The table lists outward shift of the neighbours and maximum shift of a host atom for 9 point defects in crystals that contain tungsten. All values were calculated with SevenNet-l3i5 in SevenNet.

```
crystal,crystal structure,defect,mean outward shift of neighbours (Å),max. shift of a host atom (Å)
TiWN,P31m,"W-on-Ti antisite, cell of 27 atoms",0.00,0.0
Ir3WO8,Immm,"Ir vacancy (site 1 of 2), cell of 23 atoms",0.14,0.2
Li2ZrWO6,R3,"Li-on-W antisite, cell of 40 atoms",0.10,0.2
Hf4WC5,R-3m,"Hf vacancy (site 2 of 2), cell of 29 atoms",0.10,0.1
Na2WO4,spinel,"Na vacancy, cell of 27 atoms",0.10,0.1
TaW,CsCl type,"Ta-on-W antisite, cell of 32 atoms",0.02,0.0
ReWO6,P4/mmm,"Re vacancy, cell of 31 atoms",0.07,0.2
WMo3,P4/mmm,"W-on-Mo antisite (next to 8 Mo), cell of 32 atoms",0.01,0.0
Ti3WO8,Cmmm,"Ti vacancy (site 1 of 2), cell of 23 atoms",0.21,0.3
```

Where the outward shift of the neighbours is larger, the maximum shift of a host atom is mostly larger too. The Hf vacancy in Hf4WC5 does not follow this. Its outward shift of the neighbours is larger than that of the Re vacancy in ReWO6, 0.10 Å against 0.07 Å. Yet its maximum shift of a host atom is smaller: 0.1 Å against 0.2 Å. Of the crystals in the table, 5 contain oxygen. Mean outward shift of the neighbours of this group: 0.12 Å. Mean outward shift of the neighbours of the others: 0.03 Å.